The table below lists the band gap and effective electron mass of 11 crystals that contain oxygen, calculated with TASK in GPAW 26.7.0. The structures used here come from an earlier relaxation with PBEsol. The column for the mean atomic mass is taken from the formula rather than from the calculations.

```
crystal	structure	band gap (eV)	electron mass (mₑ)	mean atomic mass (u)
Na3ClO	Pm-3m	4.705	0.5	24.08
CuScO2	R-3m	2.917	0.7	35.12
ZrSnO3	P4mm	2.444	0.3	51.59
NaCNO	R3m	7.366	0.7	16.25
ZrHfPb2O6	P4mm	3.578	0.3	78.01
ZrGeO4	Cmmm	2.642	0.4	37.98
SiO2	rutile	7.772	0.5	20.03
SrTiO3	cubic perovskite	2.707	0.6	36.70
Sr2ZrPbO6	Fm-3m	3.608	0.4	56.97
AlGa3O6	Cm	4.463	0.3	33.21
MgZnSn2O6	R3	3.619	0.3	42.31
```

Of all the crystals listed, SiO2 comes out with the largest band gap (7.772 eV), while ZrSnO3 has the smallest (2.444 eV). In general, where the band gap is larger, the mean atomic mass is lower, with some exceptions. ZrHfPb2O6 and ZrGeO4 go against this: ZrHfPb2O6 has a band gap of 3.578 eV and ZrGeO4 one of 2.642 eV, but the mean atomic mass is 78.01 u for ZrHfPb2O6 and 37.98 u for ZrGeO4, so that of ZrHfPb2O6 is higher. ZrHfPb2O6 and MgZnSn2O6 have nearly the same band gap (3.578 eV and 3.619 eV) but clearly different mean atomic masses (78.01 u and 42.31 u). For the 4 crystals that contain zirconium, the mean band gap is 3.068 eV, while the other crystals average 4.793 eV.